**Volume per atom, density, maximum atomic spin moment and band gap of crystals of four elements**

The table below lists the volume per atom, density, maximum atomic spin moment and band gap of 7 crystals of four elements, all calculated with MS2 in VASP.

| crystal | structure | volume per atom (Å³) | density (g/cm³) | max. spin moment of an atom (μB) | band gap (eV) |
|---|---|---|---|---|---|
| CoNiSiGe | P4mm | 11.58 | 7.83 | 0.83 | 0.0 |
| Ba2MnWO6 | Fm-3m | 13.72 | 7.37 | 4.47 | 0.6 |
| MnGaSe2I | P2/m | 27.03 | 5.03 | 4.43 | 0.0 |
| MgMnTeSe | Pmm2 | 28.44 | 4.17 | 4.32 | 1.9 |
| CoRuSiGe | P4mm | 12.21 | 8.86 | 1.00 | 0.0 |
| CoCuAu4Sn2 | I4mm | 16.98 | 14.03 | 1.84 | 0.0 |
| LiNdMgHg | F-43m | 24.14 | 6.47 | 3.15 | 0.0 |

Now compare density with volume per atom. On the whole, the crystals with a higher density are the ones whose volume per atom is smaller. An exception appears with CoCuAu4Sn2 and CoNiSiGe. Although CoCuAu4Sn2 has the higher density (14.03 g/cm³ against 7.83 g/cm³), its volume per atom of 16.98 Å³ is larger than the 11.58 Å³ of CoNiSiGe. With a mean atomic mass of 143.5 u against 54.6 u for CoNiSiGe, the heavier atoms of CoCuAu4Sn2 make it the denser crystal, even though each atom has more room. If we sort by volume per atom, MgMnTeSe comes out on top with 28.44 Å³ and CoNiSiGe ends up last with 11.58 Å³. Splitting the table helps here. The 3 crystals that contain cobalt average 13.59 Å³ in volume per atom, while the rest average 23.33 Å³.